### Density and volume per atom of crystals that contain oxygen

The table below lists the density and volume per atom of 15 crystals that contain oxygen, calculated with PET-OMAD-S in UPET.

| crystal | structure | density (g/cm³) | volume per atom (Å³) |
|---|---|---|---|
| KNaO | half-Heusler | 2.4 | 17.997 |
| KBrO4 | I4_1/a | 3.1 | 16.599 |
| TiSi2O6 | C2/c | 3.1 | 11.717 |
| ZnSi2SnO6 | C2/c | 4.2 | 13.364 |
| VO2 | P4_2/mnm | 4.8 | 9.499 |
| CuO | zinc blende | 6.0 | 11.011 |
| Ba3In2O5F2 | I4/mmm | 6.3 | 16.566 |
| Ba3In2O6 | I4/mmm | 6.5 | 17.173 |
| HfSi2SnO8 | Imm2 | 6.6 | 10.074 |
| LaAgSO | P4/nmm | 6.7 | 18.352 |
| Y2WO6 | Ccce | 6.7 | 12.622 |
| La2CuO4 | I4/mmm | 6.8 | 14.194 |
| HfSn3O8 | Cmmm | 7.5 | 12.248 |
| ZnCd4O5 | R-3m | 8.1 | 12.265 |
| CdO | CsCl type | 8.9 | 12.013 |

In this table, the density and the volume per atom show no clear relation. Density is the mean atomic mass divided by the volume per atom. With the mass in u and the volume in Å³, multiplying by 1.6605 gives the density in g/cm³. CdO has the highest density in the table, 8.9 g/cm³, and KNaO the lowest, 2.4 g/cm³. The density barely separates Ba3In2O6 and HfSi2SnO8, at 6.5 g/cm³ and 6.6 g/cm³. The volume per atom does: 17.173 Å³ against 10.074 Å³.